Computed elastic constant C11, band gap, Poisson's ratio and mean nearest-neighbour distance for crystals that contain indium

Using VASP, the elastic constant C11, band gap, Poisson's ratio and mean nearest-neighbour distance of 11 crystals that contain indium were calculated with r2SCAN. The results are tabulated below.

<table>
<tr><th>crystal</th><th>C11 (GPa)</th><th>band gap (eV)</th><th>Poisson's ratio</th><th>mean nearest-neighbour distance (Å)</th></tr>
<tr><td>La3In (Cu3Au type)</td><td>59</td><td>0.0</td><td>0.299</td><td>3.5899</td></tr>
<tr><td>ScIn3 (Cu3Au type)</td><td>102</td><td>0.0</td><td>0.330</td><td>3.1801</td></tr>
<tr><td>InTlSe2 (I4/mcm)</td><td>43</td><td>1.0</td><td>0.285</td><td>2.8308</td></tr>
<tr><td>InAu (NiAs type)</td><td>88</td><td>0.0</td><td>0.439</td><td>2.8302</td></tr>
<tr><td>InS (rock salt)</td><td>73</td><td>0.0</td><td>0.421</td><td>2.8174</td></tr>
<tr><td>AlIn2As3 (I-4m2)</td><td>117</td><td>0.8</td><td>0.277</td><td>2.5562</td></tr>
<tr><td>In2CdS4 (I-4)</td><td>42</td><td>2.0</td><td>0.285</td><td>2.4888</td></tr>
<tr><td>Sc3InC (Pm-3m)</td><td>225</td><td>0.0</td><td>0.167</td><td>2.4636</td></tr>
<tr><td>Ga2InP3 (P3m1)</td><td>149</td><td>1.4</td><td>0.253</td><td>2.3851</td></tr>
<tr><td>YSc2InN4 (R-3m)</td><td>377</td><td>1.1</td><td>0.236</td><td>2.3016</td></tr>
<tr><td>In4PN3 (P-43m)</td><td>149</td><td>0.0</td><td>0.324</td><td>2.2405</td></tr>
</table>

Crystals with a higher elastic constant C11 mostly have a smaller mean nearest-neighbour distance. One exception is given by ScIn3 and In2CdS4, with values of elastic constant C11 of 102 GPa and 42 GPa and values of mean nearest-neighbour distance of 3.1801 Å and 2.4888 Å. Here the crystal with the higher elastic constant C11, ScIn3, has the larger mean nearest-neighbour distance. Of the listed crystals, YSc2InN4 has the highest elastic constant C11, at 377 GPa, and In2CdS4 the lowest, at 42 GPa.